This table holds calculated substitution energy, gap between filled and empty levels and maximum atomic spin moment for 8 point defects in crystals that contain calcium. The calculations used r2SCAN+D3(BJ)-ATM and were run in the unnamed plane-wave code.

| crystal | crystal structure | defect | substitution energy (eV) | gap between filled and empty levels (eV) | max. spin moment of an atom (μB) |
|---|---|---|---|---|---|
| CaClF | P6_3/mmc | La-doped, cell of 24 atoms | 1.65 | 0.00 | 0.274 |
| CaGa2O4 | spinel | Na-doped, cell of 28 atoms | 4.85 | 0.00 | 0.210 |
| CaO | rock salt | Si-doped, cell of 32 atoms | 11.30 | 0.00 | 0.890 |
| CaMoO4 | I4_1/a | Ta-doped, cell of 48 atoms | -0.04 | 0.00 | 0.140 |
| Ca2SnO4 | Pbam | Cd-doped, cell of 28 atoms | 5.32 | 0.09 | 0.292 |
| CaF2 | fluorite | Hf-doped, cell of 24 atoms | 5.48 | 0.28 | 0.984 |
| CaAl2O4 | P2_1/m | Sc-doped, cell of 28 atoms | 1.68 | 0.42 | 0.591 |
| Ca2Ta2O7 | Fd-3m | P-doped, cell of 44 atoms | 8.46 | 0.48 | 0.453 |

In most cases, the crystal with the larger maximum atomic spin moment also has the higher substitution energy. Sc-doped CaAl2O4 and Cd-doped Ca2SnO4 go against this tendency. Sc-doped CaAl2O4 has the larger maximum atomic spin moment of the two (0.591 μB against 0.292 μB). Yet its substitution energy is lower: 1.68 eV against 5.32 eV. Si-doped CaO has the highest substitution energy in the table, at 11.30 eV. Ta-doped CaMoO4 has the lowest, at -0.04 eV.